## Crystals that contain tantalum compared by densities of states near the Fermi level

Using VASP with LAK, densities of states near the Fermi level were calculated for 12 crystals that contain tantalum. The table gives the results. The crystal structures were relaxed beforehand with r2SCAN. No calculation lies behind the mean atomic mass. It is fixed by the composition in the formula.

| crystal | mean atomic mass (u) | DOS within 0.2 eV of the Fermi level (states/eV per atom) |
|---|---|---|
| Ta3Sn (Pm-3n) | 165.4 | 1.03 |
| TaPd2 (Immm) | 131.3 | 0.55 |
| TaAs (wurtzite) | 127.9 | 1.17 |
| TaWSi2 (Pmc2_1) | 105.2 | 0.50 |
| TaSi (Pnma) | 104.5 | 0.45 |
| HfTa2C3 (P-3m1) | 96.1 | 0.24 |
| TaNbN (P4/nmm) | 96.0 | 0.51 |
| HfTaNb2N4 (P3m1) | 75.2 | 0.24 |
| TaO2 (rutile) | 71.0 | 0.34 |
| TaNb2N3 (Cm) | 68.1 | 0.04 |
| TaNb3N4 (C2/m) | 64.5 | 0.35 |
| Ca2TaSnO6 (P4/mmm) | 47.6 | 0.39 |

At 1.17 states/eV per atom, the density of states near the Fermi level of TaAs is the highest in the set, while TaNb2N3 sits at the bottom with 0.04 states/eV per atom. The density of states near the Fermi level mostly follows the mean atomic mass: the higher the one, the higher the other, with some exceptions. Not every pair fits. HfTa2C3 has 96.1 u for the mean atomic mass and Ca2TaSnO6 has 47.6 u, but the density of states near the Fermi level of HfTa2C3 (0.24 states/eV per atom) is lower than that of Ca2TaSnO6 (0.39 states/eV per atom). HfTaNb2N4 is a further exception: its mean atomic mass of 75.2 u is higher than the 64.5 u of TaNb3N4, yet its density of states near the Fermi level, 0.24 states/eV per atom, is lower than that of TaNb3N4 (0.35 states/eV per atom). Averaged over the 4 crystals that contain niobium, the density of states near the Fermi level is 0.28 states/eV per atom, against 0.58 states/eV per atom for the rest.